The band gap, formation energy and mean nearest-neighbour distance of 13 crystals of space group Cm that contain sulfur were calculated with PBE, using VASP 6.6.1, and are given in the table.

```
crystal        band gap (eV)  formation energy (eV/atom)  mean nearest-neighbour distance (Å)
BaPb3S2O10             3.515                     -1.6729                                1.811
MgMnS2                 0.302                     -0.8526                                2.596
Sn3TeSeS               0.000                     -0.3447                                2.856
Ge2Sb2Te4S             0.000                     -0.0701                                2.758
Sc2Ge2Te4S             0.607                     -0.7156                                2.750
CdSiGe2S5              0.231                     -0.2589                                2.393
Cd5Te2Se2S             0.383                     -0.5432                                2.677
Mg3Sn2PbSe3S3          0.579                     -0.8385                                2.761
Cd3Se2S                0.593                     -0.6213                                2.617
Ag2Sb2Te3S3            0.000                     -0.0097                                2.593
Sn6TeSe3S2             0.000                     -0.3507                                2.789
Hg6Se5S                0.000                     -0.1872                                2.672
In4TeSe2S              0.381                     -0.3899                                2.794
```

Band gap tends to be smaller where formation energy is higher. One exception: the formation energy of Cd3Se2S is higher than that of MgMnS2, -0.6213 eV/atom against -0.8526 eV/atom, yet its band gap, 0.593 eV, is larger than 0.302 eV. Ag2Sb2Te3S3 has the highest formation energy at -0.0097 eV/atom. BaPb3S2O10 has the lowest formation energy at -1.6729 eV/atom. Formation energy averages -0.3463 eV/atom over the 7 crystals that contain tellurium and -0.7386 eV/atom over the remaining ones.